**Calculated density of states near the Fermi level and energy above the bulk of single layers**

We calculated the density of states near the Fermi level and energy above the bulk of 7 single layers at the LDA level with CP2K 2026.2. The values are listed in the table below.

\begin{tabular}{lrr}
\hline
crystal & DOS within 0.2 eV of the Fermi level (states/eV per atom) & energy above the bulk (J/m²) \\
\hline
SiTe2 & 0.43 & 0.20 \\
ZrTiTe2N & 0.38 & 0.21 \\
SiSnTe2S2 & 0.32 & 0.21 \\
ZrSnSe4 & 0.21 & 0.22 \\
Mo2Te3Se & 0.29 & 0.24 \\
Bi3Se4 & 0.34 & 0.28 \\
GePbTeC & 0.21 & 0.39 \\
\hline
\end{tabular}

- In most cases, a crystal whose energy above the bulk is higher has a density of states near the Fermi level that is lower.
- Bi3Se4 and ZrSnSe4 provide a counterexample. The energy above the bulk of Bi3Se4 is higher (0.28 J/m² against 0.22 J/m²), but the density of states near the Fermi level of Bi3Se4 is higher (0.34 states/eV per atom against 0.21 states/eV per atom).
- GePbTeC shows the highest energy above the bulk of all entries, 0.39 J/m². At the other end of the range lies SiTe2, with 0.20 J/m².